## Crystals of four elements: densities of states near the Fermi level

This file holds densities of states near the Fermi level for 19 crystals of four elements. The values come from vdW-DF-C09 calculations run in SIESTA. The structures used here come from an earlier relaxation with PBE. The mean atomic mass is not a calculated result. It follows from the formula.

```
crystal,mean atomic mass (u),DOS within 0.2 eV of the Fermi level (states/eV per atom)
Hf4Al2CN (P-3m1),99.24,0.368
CoNi2Pt3Si3 (P3m1),93.98,0.881
Ni2PdPtGe4 (Pm),88.68,0.307
ZrHf2WC4 (C2/m),85.01,0.305
Al2In2Sb3N (Pmm2),82.86,0.213
NbPb2BiO6 (P4/mmm),81.23,0.180
SrCoAgAs2 (P4/nmm),80.85,0.514
Nb2BiAsS4 (P-3m1),74.74,0.280
ZrHf2MoC4 (C2/m),74.02,0.359
Ti2Pb2P3Cl3 (P-6m2),70.94,0.392
Ni3Sn2PCl (R3m),68.56,0.506
ZrHf2CrC4 (C2/m),68.53,0.358
YGa2Ni2C (I4/mmm),59.62,0.464
Zr4Al2CN (P-3m1),55.61,0.398
HfTi2CN2 (Immm),52.37,0.331
LaTiSO2 (P4/mmm),50.17,0.381
Sr2RuSnO6 (I4/m),49.10,0.454
Ca2NbBiO6 (P4/mmm),47.80,0.140
Ti4Al2CN (P-3m1),33.93,0.459
```

The highest density of states near the Fermi level belongs to CoNi2Pt3Si3 (0.881 states/eV per atom). The lowest density of states near the Fermi level belongs to Ca2NbBiO6 (0.140 states/eV per atom). In this table, the mean atomic mass says little about the density of states near the Fermi level. NbPb2BiO6 and SrCoAgAs2 have nearly the same mean atomic mass (81.23 u and 80.85 u). Their density of states near the Fermi level differs clearly: 0.180 states/eV per atom against 0.514 states/eV per atom.